### Young's modulus and c-axis product of resistivity and mean free path of crystals of space group P4/mmm

PBEsol calculations with the unnamed plane-wave code were performed for 17 crystals of space group P4/mmm, and the resulting Young's modulus and c-axis product of resistivity and mean free path are given in the table.

| crystal | Young's modulus (GPa) | c-axis product of resistivity and mean free path (×10⁻¹⁶ Ω m²) |
|---|---|---|
| TaW2Mo | 331.91 | 9.672 |
| ZrTaC2 | 504.69 | 9.268 |
| WMoSi2Ge2 | 400.02 | 36.619 |
| NbCu2Ir | 145.98 | 13.405 |
| Ti3Cu2W | 137.68 | 13.054 |
| TiIr2W | 330.15 | 8.181 |
| TiCuRu2 | 222.37 | 7.342 |
| NbGaCo2 | 238.77 | 9.027 |
| Cu2RuMo | 208.94 | 27.232 |
| AlRu2Mo3 | 304.22 | 22.691 |
| RhW | 436.88 | 8.435 |
| AlNiCu2 | 176.17 | 8.019 |
| Ta2NbRu3 | 219.55 | 11.757 |
| Al2PtW | 227.41 | 7.411 |
| La2CuAg | 48.15 | 14.954 |
| Al2CuPt | 134.71 | 9.115 |
| CaCuO2 | 182.07 | 851.250 |

A clear connection between c-axis product of resistivity and mean free path and Young's modulus cannot be established from these data. The c-axis products of resistivity and mean free path range from 7.342 ×10⁻¹⁶ Ω m² for TiCuRu2 to 851.250 ×10⁻¹⁶ Ω m² for CaCuO2.